# Overview of the calculated volume per atom, lattice parameter c and density of crystals of space group I4/mmm that contain zinc

The volume per atom, lattice parameter c and density reported here for 6 crystals of space group I4/mmm that contain zinc are calculated values. They were obtained with CP2K, using PBEsol. The mean atomic mass depends only on the chemical formula and is therefore not a result of the calculations.

| crystal | volume per atom (Å³) | c (Å) | mean atomic mass (u) | density (g/cm³) |
|---|---|---|---|---|
| Mg2ZnN2 | 12.2 | 12.2211 | 28.40 | 3.9 |
| Mg2ZnP2 | 21.3 | 14.7275 | 35.19 | 2.7 |
| Rb2ZnF4 | 17.0 | 13.6794 | 44.62 | 4.4 |
| Mg2ZnAs2 | 23.5 | 15.3522 | 52.77 | 3.7 |
| Ti2Zn | 15.6 | 11.8277 | 53.70 | 5.7 |
| BaZn2As2 | 22.8 | 13.4436 | 83.59 | 6.1 |

The volumes per atom and lattice parameters c in the table are broadly correlated: crystals with a larger volume per atom mostly show a larger lattice parameter c. One deviation from the trend is found when Ti2Zn is compared with Mg2ZnN2: with a larger volume per atom (15.6 Å³ against 12.2 Å³), Ti2Zn nevertheless has a lattice parameter c that is smaller (11.8277 Å against 12.2211 Å). With 23.5 Å³, Mg2ZnAs2 has the largest volume per atom of all crystals in the table, whereas the volume per atom of Mg2ZnN2 is smallest, at 12.2 Å³.